We start with a table of 11 films that contain tungsten. Its columns show the surface energy and mean nearest-neighbour distance, each calculated with SevenNet 0.13.0 at the SevenNet-0 level.

```
crystal         crystal structure    film  surface energy (J/m²)  mean nearest-neighbour distance (Å)
AlWN2(11-20)                 P3m1   9.0 Å                    1.0                               1.9137
WSiGe(110)                   I4mm   4.6 Å                    1.0                               2.5049
WN(11-20)                 WC type   8.6 Å                    1.0                               2.0788
WMoN2(11-20)                 P3m1   5.8 Å                    1.1                               1.9591
WMo2Si6(001)                 C222   6.6 Å                    1.1                               2.5389
W2MoSi5Ge(010)                 Cm   6.8 Å                    1.2                               2.5488
WN2(11-20)               P6_3/mmc   7.3 Å                    1.6                               1.5521
TaW2Mo2(110)               I4/mmm   4.5 Å                    2.5                               2.5330
WMo6(11-20)                   R-3  17.6 Å                    2.7                               2.6268
WMo2(001)                    Fmmm   6.7 Å                    2.8                               2.7005
Nb2W3(110)                   C2/m   4.3 Å                    3.1                               2.5539
```

In most cases, a crystal whose mean nearest-neighbour distance is larger also has a higher surface energy. Compare WSiGe(110) with WN2(11-20). Although WSiGe(110) has the larger mean nearest-neighbour distance of the two (2.5049 Å and 1.5521 Å), its surface energy of 1.0 J/m² is lower than the 1.6 J/m² of WN2(11-20). The same thing happens with W2MoSi5Ge(010) and TaW2Mo2(110). Although W2MoSi5Ge(010) has a larger mean nearest-neighbour distance than TaW2Mo2(110) (2.5488 Å versus 2.5330 Å), its surface energy is lower (1.2 J/m² versus 2.5 J/m²). Two crystals can share nearly the same mean nearest-neighbour distance and still differ in surface energy: WMo2Si6(001) has 2.5389 Å and 1.1 J/m², while TaW2Mo2(110) has 2.5330 Å and 2.5 J/m².